### Effective hole mass, band gap and effective electron mass of crystals of three elements

Below are the effective hole mass, band gap and effective electron mass of 9 crystals of three elements. They were calculated with HSE06. The program was VASP. The structures used here were not relaxed with the same method. Their relaxation had been done with r2SCAN. The formula of each crystal gives its mean atomic mass. No calculation is involved in that value.

| crystal | structure | hole mass (mₑ) | mean atomic mass (u) | band gap (eV) | electron mass (mₑ) |
|---|---|---|---|---|---|
| NbInPt | half-Heusler | 0.2 | 134.27 | 1.04 | 0.183 |
| B5As4P | R3m | 0.2 | 38.47 | 1.80 | 0.291 |
| B3AsP2 | P3m1 | 0.3 | 28.22 | 1.79 | 0.296 |
| Mg3Hg2Se5 | I-4m2 | 0.4 | 86.90 | 1.44 | 0.153 |
| SrCa2S3 | P-3m1 | 0.5 | 43.99 | 3.41 | 0.405 |
| AgGaS2 | I-42d | 0.6 | 60.43 | 2.28 | 0.190 |
| Al2CO | R-3m | 0.6 | 20.49 | 1.76 | 0.303 |
| Al2CO | I-42d | 1.2 | 20.49 | 2.85 | 0.364 |
| Pb2SO5 | C2/m | 1.6 | 65.81 | 4.30 | 0.582 |

The effective electron mass ranges from 0.153 mₑ for Mg3Hg2Se5 to 0.582 mₑ for Pb2SO5. In most cases, the crystal with the larger band gap also has the larger effective electron mass.

Compare AgGaS2 with Al2CO (R-3m). The band gap is larger for AgGaS2 (2.28 eV against 1.76 eV). The effective electron mass is smaller for AgGaS2 (0.190 mₑ against 0.303 mₑ). This runs against the tendency. Consider the 3 crystals that contain oxygen. Their effective electron mass has a mean of 0.416 mₑ. The other crystals have a mean effective electron mass of 0.253 mₑ.